The table lists the band gaps of 12 crystals that contain oxygen, as calculated with HSE06 in PySCF. The crystal structures were relaxed beforehand with PBEsol. The mean atomic mass is not a result of the calculations but follows directly from the formula.

<table>
<tr><th>crystal</th><th>structure</th><th>band gap (eV)</th><th>mean atomic mass (u)</th></tr>
<tr><td>BSbO4</td><td>I-4</td><td>4.562</td><td>32.76</td></tr>
<tr><td>SnSiO4</td><td>F-43m</td><td>4.625</td><td>35.13</td></tr>
<tr><td>SrTiO3</td><td>P4mm</td><td>3.219</td><td>36.70</td></tr>
<tr><td>SrO2</td><td>Cmcm</td><td>4.439</td><td>39.87</td></tr>
<tr><td>SrCaO2</td><td>P4/mmm</td><td>5.084</td><td>39.92</td></tr>
<tr><td>HfSiO4</td><td>F-43m</td><td>7.341</td><td>45.10</td></tr>
<tr><td>BaTiO3</td><td>Amm2</td><td>3.506</td><td>46.64</td></tr>
<tr><td>SnO2</td><td>P4_2/mnm</td><td>2.356</td><td>50.24</td></tr>
<tr><td>CaHfO3</td><td>cubic perovskite</td><td>5.402</td><td>53.31</td></tr>
<tr><td>BaZrO3</td><td>cubic perovskite</td><td>4.575</td><td>55.31</td></tr>
<tr><td>ZrHfO4</td><td>P-4m2</td><td>5.894</td><td>55.62</td></tr>
<tr><td>TiPbSO2</td><td>P4mm</td><td>1.459</td><td>63.83</td></tr>
</table>

No systematic connection is found between the mean atomic mass and the band gap of the crystals listed.